**Films with (001) faces that contain copper: calculated density of states near the Fermi level, surface energy and mean nearest-neighbour distance**

Calculations with PBEsol in GPAW 26.7.0 provided the density of states near the Fermi level, surface energy and mean nearest-neighbour distance of 8 films with (001) faces that contain copper, which are listed in the table below.

| crystal | crystal structure | film | DOS within 0.2 eV of the Fermi level (states/eV per atom) | surface energy (J/m²) | mean nearest-neighbour distance (Å) |
|---|---|---|---|---|---|
| TiCu(001) | P4/nmm | 5.8 Å | 2.279 | 2.90 | 2.56 |
| TiNbCu2(001) | P2/m | 8.8 Å | 1.159 | 2.29 | 2.64 |
| CoCu2(001) | I4/mmm | 22.0 Å | 0.853 | 1.83 | 2.46 |
| CoCuTe4(001) | P2_1/c | 6.3 Å | 0.603 | 0.47 | 2.52 |
| MgAl2Cu(001) | Cmcm | 14.2 Å | 0.356 | 1.54 | 2.53 |
| Al2Cu(001) | P2/m | 19.6 Å | 0.335 | 1.09 | 2.61 |
| Cu(001) | fcc | 5.3 Å | 0.318 | 1.79 | 2.50 |
| MgCuAs(001) | P4/nmm | 18.7 Å | 0.081 | 0.66 | 2.59 |

The largest mean nearest-neighbour distance in the table belongs to TiNbCu2(001) (2.64 Å), the smallest to CoCu2(001) (2.46 Å). The density of states near the Fermi level and the mean nearest-neighbour distance show no clear relation in this table.